This report covers 10 crystals of space group R-3c that contain oxygen. Their band gap, lattice parameter a and density were obtained from HSE06 calculations carried out with the unnamed code. The mean atomic mass is included for reference and is simply worked out from the formula of each crystal.

```
crystal  mean atomic mass (u)  band gap (eV)  a (Å)  density (g/cm³)
Y2O3                     45.2          6.097  5.767              5.2
SeO3                     31.7          2.473  4.620              5.7
YGaO3                    41.3          5.933  5.419              6.3
TeO3                     43.9          3.012  4.958              6.3
SrSnO3                   50.9          3.540  5.738              6.4
Ga2O3                    37.5          4.641  4.982              6.5
Zr3O                     72.4          0.000  5.637              6.7
LaGaO3                   51.3          5.498  5.526              7.3
Gd2O3                    72.5          5.359  5.894              7.9
LuGaO3                   58.5          5.597  5.390              9.0
```

There is a tendency in the table: a higher mean atomic mass mostly comes with a larger lattice parameter a. An example that breaks the trend is LuGaO3, which has a higher mean atomic mass than Y2O3 (58.5 u and 45.2 u) but a lattice parameter a that is smaller (5.390 Å and 5.767 Å). The largest lattice parameter a belongs to Gd2O3 (5.894 Å), the smallest lattice parameter a to SeO3 (4.620 Å).